The numbers below are calculated, not measured. They give minimum direct gaps for 6 crystals that contain molybdenum, from LDA runs in GPAW 26.7.0. I didn't relax the structures with the method used here. They had been relaxed with PBE+D3(BJ) beforehand. The mean atomic mass is not a result of the runs. It comes from the formula.

```
crystal	mean atomic mass (u)	minimum direct gap (eV)
Mo2Te3Se (P3m1)	108.9	0.873
Mo3Te2Se3S (Cm)	90.2	1.154
W2Mo2Se3S5 (Pm)	79.7	1.210
Mo2Se3S (P3m1)	76.8	1.196
WMo3SeS7 (P3m1)	64.6	1.241
WMo3S8 (Pmm2)	60.7	1.368
```

Mo2Te3Se has the smallest minimum direct gap here, 0.873 eV. At the other end is WMo3S8, with 1.368 eV. There is a rough inverse trend. A higher mean atomic mass mostly comes with a smaller minimum direct gap. W2Mo2Se3S5 and Mo2Se3S go against this. W2Mo2Se3S5 has the higher mean atomic mass of the two (79.7 u against 76.8 u), but its minimum direct gap is larger: 1.210 eV against 1.196 eV. The mean minimum direct gap is 1.273 eV for the 3 crystals that contain tungsten. For all others it is 1.074 eV.

The calculations say nothing about whether each crystal can be made. Some of them exist only on paper.